# Point defects in crystals that contain titanium: distance to the site's neighbours and change in volume per atom

The table holds 9 point defects in crystals that contain titanium with their distance to the site's neighbours and change in volume per atom, all calculated with PET-OMat-S using UPET 0.3.1.

```
crystal    crystal structure                      defect  mean distance to neighbours (Å)  change in volume (%)
TiAl2               I4_1/amd  Zn-doped, cell of 24 atoms                            2.816                  -0.3
TiSi2                   Cmcm                       5% Ga                            2.797                   0.6
Ti3AlCu6                Amm2                    8.33% Co                            2.787                  -1.0
TiNbRu2              Heusler                      25% Mo                            2.765                   0.2
TiNiSi2               P4/mmm   V-doped, cell of 32 atoms                            2.594                  -0.8
TiReSi                 P-62m   V-doped, cell of 27 atoms                            2.466                  -0.1
TiSn3S8                 R-3m  Al-doped, cell of 24 atoms                            2.464                  -2.6
Sn2TiO4             P4_2/mbc  Bi-doped, cell of 28 atoms                            2.326                   7.3
Ti4Bi2O11               C2/m  As-doped, cell of 51 atoms                            2.278                   0.3
```

There is no clear trend linking the change in volume per atom to the distance to the site's neighbours across these rows. The change in volume per atom runs from -2.6 % for Al-doped TiSn3S8 up to 7.3 % for Bi-doped Sn2TiO4.